The table below holds 8 phosphorus-doped crystals that contain antimony. Its columns give the change in volume per atom, distance to the site's neighbours and gap between filled and empty levels. The values come from calculations with PBEsol in VASP.

| crystal | crystal structure | defect | change in volume (%) | mean distance to neighbours (Å) | gap between filled and empty levels (eV) |
|---|---|---|---|---|---|
| K3SbSe4 | R3c | P-doped, cell of 32 atoms | -0.394 | 2.4438 | 0.000 |
| Bi2Sb2Te3Se3 | C2/m | P-doped, cell of 30 atoms | -1.055 | 2.6848 | 0.000 |
| InAlSb2 | P3m1 | P-doped, cell of 36 atoms | -1.729 | 2.5694 | 0.313 |
| InSb | zinc blende | P-doped, cell of 32 atoms | -1.914 | 2.5974 | 0.000 |
| Sb2TeSeS | P-1 | P-doped, cell of 30 atoms | -1.955 | 2.6271 | 0.000 |
| Al3InSb4 | P-43m | P-doped, cell of 32 atoms | -2.160 | 2.4680 | 0.814 |
| GaSb | zinc blende | P-doped, cell of 32 atoms | -2.196 | 2.4139 | 0.043 |
| AlSb | zinc blende | P-doped, cell of 32 atoms | -2.247 | 2.4270 | 1.051 |

Look at the gap between filled and empty levels and the change in volume per atom side by side. Where the gap between filled and empty levels is larger, the change in volume per atom is mostly smaller. One exception is P-doped InAlSb2 against P-doped Sb2TeSeS. P-doped InAlSb2 has the larger gap between filled and empty levels (0.313 eV against 0.000 eV). Yet its change in volume per atom is larger: -1.729 % against -1.955 %. The mean gap between filled and empty levels is 0.726 eV for the 3 crystals that contain aluminium. It is 0.009 eV for the others.